# Computed density, shear modulus and Poisson's ratio of crystals of space group Fmm2 that contain molybdenum

The table below lists density, shear modulus and Poisson's ratio for 7 crystals of space group Fmm2 that contain molybdenum, all calculated with PBEsol in the unnamed plane-wave code.

| crystal | density (g/cm³) | shear modulus (GPa) | Poisson's ratio |
|---|---|---|---|
| Zr3MoSi2 | 6.768 | 102.7 | 0.2311 |
| ZrTa2MoSi2 | 10.415 | 109.7 | 0.2729 |
| V3MoSi2 | 6.356 | 111.4 | 0.2792 |
| Ta3MoSi2 | 12.464 | 113.3 | 0.2906 |
| Ti3MoSi2 | 5.538 | 116.2 | 0.2276 |
| TaW3Mo | 17.252 | 130.6 | 0.3039 |
| W2MoSi4Ge2 | 9.606 | 181.9 | 0.1688 |

We could not find any clear link between density and shear modulus in these results.